The maximum zone-centre phonon frequency without LO shift and minimum optical phonon frequency given below for 11 crystals of four elements come from calculations with SevenNet-0 in SevenNet. The column of mean atomic masses is derived from the formulas, not from the calculations.

| crystal | mean atomic mass (u) | max. phonon at Γ, no LO shift (cm⁻¹) | min. optical phonon at Γ (cm⁻¹) |
|---|---|---|---|
| TiNbWN3 (P3m1) | 61 | 634 | 85 |
| Ca2NbBiO6 (Amm2) | 48 | 811 | 50 |
| ZrHfVN3 (P3m1) | 60 | 542 | 44 |
| AlGa2Sb2As (I-4m2) | 81 | 206 | 33 |
| Cd4TeSeS2 (Pmmm) | 90 | 219 | -77 |
| TiAlBi2O6 (P4/mmm) | 59 | 556 | -163 |
| BaCaTi2O6 (I-42m) | 37 | 758 | -169 |
| Li2TiWO6 (P4/mmm) | 34 | 842 | -174 |
| Y2NiSnO6 (P4/mmm) | 45 | 824 | -206 |
| Y2ScAlO6 (P4/mmm) | 35 | 803 | -221 |
| HfTaSiO6 (Imm2) | 54 | 712 | -380 |

Li2TiWO6 stands out with the highest maximum zone-centre phonon frequency without LO shift, 842 cm⁻¹, whereas the lowest value, 206 cm⁻¹, is found for AlGa2Sb2As. As a rule, though not in every case, the crystals with a higher mean atomic mass are those with a lower maximum zone-centre phonon frequency without LO shift. Ca2NbBiO6 and BaCaTi2O6 go against this tendency: with a mean atomic mass of 48 u, Ca2NbBiO6 exceeds BaCaTi2O6 (37 u) in this respect, yet its maximum zone-centre phonon frequency without LO shift, 811 cm⁻¹, is higher than that of BaCaTi2O6, 758 cm⁻¹. Averaged over the 7 crystals that contain oxygen, the maximum zone-centre phonon frequency without LO shift is 758 cm⁻¹, whereas the remaining crystals average 400 cm⁻¹. Where the phonon table shows a negative frequency, this denotes an imaginary frequency, so the structure cannot be considered stable in this form.